For this report I calculated the defect formation energy, maximum shift of a host atom and outward shift of the neighbours of 11 point defects in crystals that contain antimony with PET-OMat-S+D3(BJ), using UPET, and the results are collected in the table.

```
crystal	crystal structure	defect	defect formation energy (eV)	max. shift of a host atom (Å)	mean outward shift of neighbours (Å)
Y4Bi3Sb	Pm-3m	Bi-on-Sb antisite, cell of 32 atoms	0.515	0.03	0.03
LiSbBr4	R-3m	Sb-on-Li antisite, cell of 24 atoms	0.501	0.10	0.04
Al2In3SbAs4	R3m	In vacancy (site 2 of 3), cell of 29 atoms	2.369	0.46	-0.42
InBi2SbTe6	–	Te vacancy (next to 2 Bi and 1 In), sheet, cell of 19 atoms	1.171	0.35	0.04
Bi2Sb2Te5Se	Pm	Bi-on-Sb antisite (next to 1 Se and 5 Te), cell of 30 atoms	-0.230	0.09	0.05
Sb2S3	R-3m	S vacancy (3-fold site), −0.5% biaxial strain in the (0001) plane, cell of 34 atoms	1.026	0.13	-0.12
Bi3SbTe6	R3m	Te vacancy (site 5 of 6), cell of 29 atoms	1.970	0.09	-0.07
SbSI	Pnma	S vacancy, cell of 23 atoms	1.658	0.46	-0.15
In5Sb3As2	R3m	In vacancy (site 5 of 5), cell of 29 atoms	2.114	2.34	-0.66
Sb6Te8Se	Cm	Te vacancy (site 5 of 8), cell of 29 atoms	1.404	0.18	-0.10
AlGaIn4Sb6	Pm	Sb-on-In antisite (site 4 of 4), cell of 24 atoms	1.198	0.47	0.10
```

Crystals with a larger outward shift of the neighbours mostly have a lower defect formation energy, though this is a tendency and not a strict rule. An example that breaks the pattern is the Sb-on-In antisite in AlGaIn4Sb6 compared with the Bi-on-Sb antisite in Y4Bi3Sb. Its outward shift of the neighbours (0.10 Å) is larger than that of the Bi-on-Sb antisite in Y4Bi3Sb (0.03 Å), and still its defect formation energy (1.198 eV) is higher than the 0.515 eV of the Bi-on-Sb antisite in Y4Bi3Sb. If I only take the 4 crystals that contain bismuth, the mean outward shift of the neighbours is 0.01 Å. The other crystals give a mean of -0.19 Å. The outward shift of the neighbours ranges from -0.66 Å for the In vacancy in In5Sb3As2 to 0.10 Å for the Sb-on-In antisite in AlGaIn4Sb6. All defects I considered are neutral. Their energies refer to atoms exchanged with the pure elements.